# Crystals that contain titanium: maximum atomic spin moments

For 8 crystals that contain titanium, the table gives the maximum atomic spin moments as obtained from optB88-vdW calculations carried out with SIESTA. The geometries entering these calculations come from an earlier relaxation with PBE+D3(BJ). The column with the mean atomic mass is taken from the formula of each crystal rather than computed.

| crystal | mean atomic mass (u) | max. spin moment of an atom (μB) |
|---|---|---|
| TiBr3 (R-3) | 71.89 | 0.97 |
| Ti2Br3Cl3 (Cm) | 55.22 | 0.89 |
| HfTiVTe6 (P3m1) | 115.88 | 1.52 |
| Ti2I3Cl3 (Amm2) | 72.85 | 0.00 |
| Ti2V2SeS7 (Pm) | 41.75 | 0.69 |
| TiVSe2S2 (P3m1) | 53.48 | 0.93 |
| TiReS4 (P-3m1) | 60.39 | 0.00 |
| Ti2Br3Cl3 (R3) | 55.22 | 0.90 |

If the crystals are sorted by maximum atomic spin moment, their mean atomic mass shows no clear pattern. If we separate the 3 crystals that contain vanadium from the others, their mean maximum atomic spin moment is 1.05 μB against 0.55 μB.